# Computed density of states near the Fermi level and volume per atom of crystals that contain titanium

We calculated density of states near the Fermi level and volume per atom for 15 crystals that contain titanium with PBE in VASP 6.6.1, and the results are collected in the table below.

```
crystal       structure  DOS within 0.2 eV of the Fermi level (states/eV per atom)  volume per atom (Å³)
Ti2P4Te           P-6m2                                                      0.493                  24.7
TiAs        zinc blende                                                      1.066                  23.9
HfTi2Si2         I4/mmm                                                      0.685                  16.6
Ti5NiGeSn          Amm2                                                      1.061                  16.5
Ti2NbAl5           Pmm2                                                      0.499                  16.1
TiTaSiGe           Pmm2                                                      0.490                  16.1
TiVGe4             F222                                                      0.462                  15.5
Ti4CS             I-4m2                                                      0.567                  15.5
TiTaMoP3           P3m1                                                      0.408                  15.3
TiCoPt2Si4           Pm                                                      0.391                  14.7
TiAlRh2          P4/mmm                                                      0.844                  14.3
Hf2TiC3          I4/mmm                                                      0.140                  11.8
Hf2Ti2CN3            Cm                                                      0.365                  10.9
Ti2TaNbC4        P4/mmm                                                      0.317                  10.8
TiTa2VC4         P4/mmm                                                      0.413                  10.5
```

Sorting by density of states near the Fermi level mostly sorts by volume per atom as well: crystals with a higher density of states near the Fermi level generally show a larger volume per atom. TiAlRh2 and TiTaSiGe are a case where it does not hold. TiAlRh2 has 0.844 states/eV per atom for density of states near the Fermi level and TiTaSiGe has 0.490 states/eV per atom, yet the volume per atom of TiAlRh2 is smaller, at 14.3 Å³ against 16.1 Å³.

Keep in mind that PBE tends to overestimate volumes a little, which makes densities a little too low.